The table lists 12 crystals of the CsCl type with their volume per atom and net spin moment per atom. We calculated these values with revTPSS, using VASP.

| crystal | volume per atom (Å³) | net moment per atom (μB) |
|---|---|---|
| MnPd | 14.6 | 2.26 |
| AlCo | 11.2 | 0.00 |
| FeNi | 11.1 | 1.76 |
| FeCo | 11.1 | 2.28 |
| TiCo | 12.9 | 0.45 |
| BeCo | 8.5 | 0.18 |
| CoPt | 13.2 | 1.18 |
| RuMo | 14.8 | 0.36 |
| MnAl | 12.4 | 0.95 |
| MnFe | 10.7 | 1.56 |
| CoMo | 13.2 | 1.08 |
| FePt | 13.8 | 1.71 |

In this set, the net spin moment per atom does not follow the volume per atom in any clear way. At 14.8 Å³, RuMo shows the largest volume per atom of the set. BeCo shows the smallest, with 8.5 Å³.